### Crystals that contain antimony: density, bulk modulus and volume per atom

We calculate the density, bulk modulus and volume per atom of 15 crystals that contain antimony with PET-OMat-S+D3(BJ), using UPET, and collect the results below. The formula alone sets the mean atomic mass, so this column is not a calculated result.

<table>
<tr><th>crystal</th><th>structure</th><th>density (g/cm³)</th><th>mean atomic mass (u)</th><th>bulk modulus (GPa)</th><th>volume per atom (Å³)</th></tr>
<tr><td>Al4SbAs2P</td><td>P-42m</td><td>3.61</td><td>51.31</td><td>71.0</td><td>23.6</td></tr>
<tr><td>CaLiSb</td><td>P4/nmm</td><td>3.94</td><td>56.26</td><td>40.8</td><td>23.7</td></tr>
<tr><td>Al3In3SbP5</td><td>Cm</td><td>4.04</td><td>58.50</td><td>69.2</td><td>24.1</td></tr>
<tr><td>Ga2In2SbP3</td><td>Cmm2</td><td>4.87</td><td>72.97</td><td>62.5</td><td>24.9</td></tr>
<tr><td>Ga5Sb3AsP</td><td>P1</td><td>5.31</td><td>81.98</td><td>58.2</td><td>25.6</td></tr>
<tr><td>ScSbTeSe2</td><td>R3m</td><td>5.73</td><td>90.45</td><td>45.4</td><td>26.2</td></tr>
<tr><td>Ga5InSb6</td><td>P3m1</td><td>5.53</td><td>99.50</td><td>48.4</td><td>29.9</td></tr>
<tr><td>Ga2InSb3</td><td>P6_3mc</td><td>5.55</td><td>103.26</td><td>45.4</td><td>30.9</td></tr>
<tr><td>BiSbSe2S</td><td>P2/m</td><td>6.54</td><td>104.15</td><td>36.5</td><td>26.5</td></tr>
<tr><td>Ga4BiSb3</td><td>Cm</td><td>5.98</td><td>106.64</td><td>46.8</td><td>29.6</td></tr>
<tr><td>GaIn3Sb3As</td><td>Aem2</td><td>5.59</td><td>106.80</td><td>46.1</td><td>31.7</td></tr>
<tr><td>GaIn2Sb3</td><td>Cmc2_1</td><td>5.60</td><td>110.77</td><td>44.3</td><td>32.8</td></tr>
<tr><td>TaFeSb</td><td>half-Heusler</td><td>11.64</td><td>119.52</td><td>176.6</td><td>17.1</td></tr>
<tr><td>Bi4SbAs3Te6Se6</td><td>Pm</td><td>7.10</td><td>121.09</td><td>39.0</td><td>28.3</td></tr>
<tr><td>Bi3SbI12</td><td>R3</td><td>5.66</td><td>141.97</td><td>10.9</td><td>41.7</td></tr>
</table>

A higher mean atomic mass usually goes with a higher density in this set. The trend fails for GaIn3Sb3As against ScSbTeSe2: GaIn3Sb3As leads in mean atomic mass (106.80 u against 90.45 u), but its density is lower (5.59 g/cm³ against 5.73 g/cm³). Similar mean atomic masses, 119.52 u for TaFeSb and 121.09 u for Bi4SbAs3Te6Se6, go with distinct densities, 11.64 g/cm³ and 7.10 g/cm³. For the 4 crystals that contain phosphorus, the density averages 4.46 g/cm³. The rest average 6.26 g/cm³. At 11.64 g/cm³, the density of TaFeSb is the highest in the set. Al4SbAs2P has the lowest, 3.61 g/cm³.